Calculated mean nearest-neighbour distance and surface energy for films that contain palladium

We ran PET-OMat-S calculations in UPET 0.3.1 on 16 films that contain palladium, and what you see in the table are the resulting mean nearest-neighbour distance and surface energy.

```
crystal	crystal structure	film	mean nearest-neighbour distance (Å)	surface energy (J/m²)
Ni4Pd(100)	C2/m	10.8 Å	2.44	2.0
CoNiPd(100)	I4mm	5.3 Å	2.41	1.9
NiPd(11-20)	R-3m	4.0 Å	2.49	1.7
Fe2PdPt(110)	Pmmm	6.5 Å	2.60	1.7
Ni2Pd(001)	C2/c	10.5 Å	2.53	1.6
CoPd(100)	C2/m	8.7 Å	2.48	1.5
FePd3(111)	Cu3Au type	4.4 Å	2.59	1.4
PdPtSi(110)	half-Heusler	10.1 Å	2.44	1.2
LiPd(11-20)	WC type	9.6 Å	2.60	1.1
NiPd2RuGe2(001)	P-4m2	19.5 Å	2.48	1.1
NiAg2Pd(110)	Pmmm	9.1 Å	2.64	1.0
PdPtGe2(010)	P2_1/m	5.5 Å	2.49	1.0
PdRuGe2(100)	P2_1	14.7 Å	2.53	0.9
AgAuPdSn(100)	Pmn2_1	4.7 Å	2.84	0.7
AuPdSn2(11-20)	P-3m1	8.3 Å	2.74	0.6
PdSn4(001)	Ccce	13.1 Å	2.75	0.6
```

A crystal with a larger mean nearest-neighbour distance here usually has a lower surface energy, though it isn't a strict rule. Not every crystal fits, though. Fe2PdPt(110) has a mean nearest-neighbour distance of 2.60 Å against 2.48 Å for NiPd2RuGe2(001), but its surface energy, at 1.7 J/m², is higher than the 1.1 J/m² of NiPd2RuGe2(001).

Another case of the same kind is NiPd(11-20) next to PdPtSi(110). Here NiPd(11-20) sits at 2.49 Å in mean nearest-neighbour distance and PdPtSi(110) at 2.44 Å, so NiPd(11-20) is the one whose mean nearest-neighbour distance is larger. Even so, NiPd(11-20) has a surface energy of 1.7 J/m², which is higher than the 1.2 J/m² of PdPtSi(110). If you look at NiPd(11-20) and NiPd2RuGe2(001), the mean nearest-neighbour distance is close, 2.49 Å versus 2.48 Å, but the surface energy is 1.7 J/m² versus 1.1 J/m², which is a clear difference.